The table below lists the density, formation energy and mean nearest-neighbour distance of 10 crystals of space group Amm2. I calculated all values with SevenNet-0 in SevenNet 0.13.0.

| crystal | density (g/cm³) | formation energy (eV/atom) | mean nearest-neighbour distance (Å) |
|---|---|---|---|
| WSiGe | 10.809 | -0.20 | 2.639 |
| Ta2NbC3 | 11.598 | -0.23 | 2.272 |
| La2SiGe | 5.948 | -0.81 | 2.893 |
| ZrHf3S8 | 5.963 | -1.39 | 2.556 |
| Sr5CaGeSnO2 | 4.434 | -1.51 | 2.691 |
| NbInPb2O6 | 7.803 | -1.78 | 2.057 |
| NbGeO3 | 5.083 | -1.80 | 1.931 |
| Li8TiGeO8 | 2.766 | -2.22 | 1.884 |
| Zr2TiSn3O9 | 5.591 | -2.38 | 2.018 |
| CsPbF3 | 5.705 | -2.52 | 2.601 |

In this table WSiGe has the highest formation energy, -0.20 eV/atom, and CsPbF3 the lowest, -2.52 eV/atom. In most cases, the crystal with the higher formation energy also has the higher density. The tendency does not hold for Sr5CaGeSnO2 and CsPbF3: although the formation energy of Sr5CaGeSnO2 (-1.51 eV/atom) is higher than that of CsPbF3 (-2.52 eV/atom), the density of Sr5CaGeSnO2 (4.434 g/cm³) is lower than that of CsPbF3 (5.705 g/cm³). Of the crystals in the table, 5 contain oxygen. Their mean formation energy is -1.94 eV/atom, against -1.03 eV/atom for the remaining ones.